## Sheets that contain hafnium compared by minimum direct gap, energy above the bulk and layer spacing

Calculations with r2SCAN+rVV10 in VASP give the minimum direct gap, energy above the bulk and layer spacing of the 6 sheets that contain hafnium collected in the table.

```
crystal	form	minimum direct gap (eV)	energy above the bulk (J/m²)	layer spacing (Å)
HfSnO3	2 layers	3.7	0.249	6.8300
HfTiSe2S2	2 layers	0.4	0.326	6.0176
HfSeS	3 layers	1.9	0.314	6.0664
Zr2HfSnSe8	2 layers	1.1	0.291	6.2765
Hf2TiS6	2 layers	1.4	0.322	5.8556
HfSe2	4 layers	1.8	0.315	6.2292
```

No crystal in the table exceeds HfSnO3 in layer spacing, which reaches 6.8300 Å there, and none falls below Hf2TiS6, at 5.8556 Å. On the whole, the energy above the bulk is lower where the layer spacing is larger, though the tendency is not without exceptions. An exception is HfTiSe2S2: its layer spacing is larger than that of Hf2TiS6 (6.0176 Å against 5.8556 Å), yet its energy above the bulk is higher (0.326 J/m² against 0.322 J/m²). Dividing the table into the 3 crystals that contain sulfur and those that do not gives mean layer spacing values of 5.9799 Å and 6.4452 Å respectively.